### Formation energy and band gap of crystals of space group P31m: calculated values

I calculated the formation energy and band gap of 9 crystals of space group P31m with PBEsol, using the unnamed plane-wave code, and the values are collected below.

```
crystal        formation energy (eV/atom)  band gap (eV)
Al5InN6                             −1.21            3.0
Sc3Al3In5BN12                       −0.75            1.0
Cd6SeS5                             −0.63            1.0
Al5InP6                             −0.51            1.7
Al3GaIn2P6                          −0.41            1.4
Al5InAs6                            −0.39            1.5
Y3TiCd5Si6                          −0.28            0.0
Al5InSb6                            −0.11            0.8
Fe3Co3Ni2Pd                          0.06            0.0
```

The 6 crystals that contain indium have a mean band gap of 1.6 eV, the others one of 0.3 eV. In general, where the band gap is larger, the formation energy tends to be lower. Compared with Sc3Al3In5BN12, Al5InAs6 has a larger band gap (1.5 eV against 1.0 eV) and still a formation energy that is higher (−0.39 eV/atom against −0.75 eV/atom).